Listed below are 14 crystals that contain carbon with their density of states near the Fermi level, density, Debye temperature and electron–phonon coupling constant. All values were computed with PBEsol using the unnamed plane-wave code.

| crystal | structure | DOS within 0.2 eV of the Fermi level (states/eV per atom) | density (g/cm³) | elastic Debye temperature (K) | electron–phonon coupling λ |
|---|---|---|---|---|---|
| Ti3VC4 | I4/mmm | 0.32 | 5.3 | 963.97 | 0.47 |
| Ti3CN2 | Immm | 0.35 | 5.4 | 967.47 | 0.51 |
| ScNbC2 | R-3m | 0.16 | 5.9 | 792.30 | 0.23 |
| ZrTiC2 | I4_1/amd | 0.15 | 5.9 | 782.10 | 0.22 |
| V6CN2 | P-31m | 0.53 | 6.2 | 729.13 | 0.39 |
| Zr4C3O | Cmmm | 0.25 | 6.9 | 689.40 | 0.37 |
| HfMo2SiC4 | P3m1 | 0.22 | 7.3 | 382.50 | 0.88 |
| TaSiC2 | P6_3mc | 0.34 | 7.9 | 504.04 | 0.54 |
| ZrTi2WC4 | I-4m2 | 0.32 | 8.2 | 750.18 | 0.82 |
| HfTiC2 | P4/mmm | 0.15 | 9.3 | 657.05 | 0.23 |
| Nb2W2CN3 | P3m1 | 0.25 | 12.1 | 678.47 | 0.37 |
| NbWC | P4/nmm | 0.50 | 12.4 | 504.43 | 0.89 |
| TaW2MoC4 | Pmm2 | 0.36 | 13.7 | 628.27 | 0.35 |
| TaW2CN2 | Amm2 | 0.33 | 15.7 | 586.45 | 0.59 |

The Debye temperature is highest for Ti3CN2 and lowest for HfMo2SiC4, at 967.47 K and 382.50 K respectively. Crystals with a higher Debye temperature tend to have a lower density. The trend does not hold for Nb2W2CN3 relative to HfMo2SiC4: Debye temperature 678.47 K against 382.50 K, density 12.1 g/cm³ against 7.3 g/cm³. The crystal with the higher Debye temperature thus has the higher density.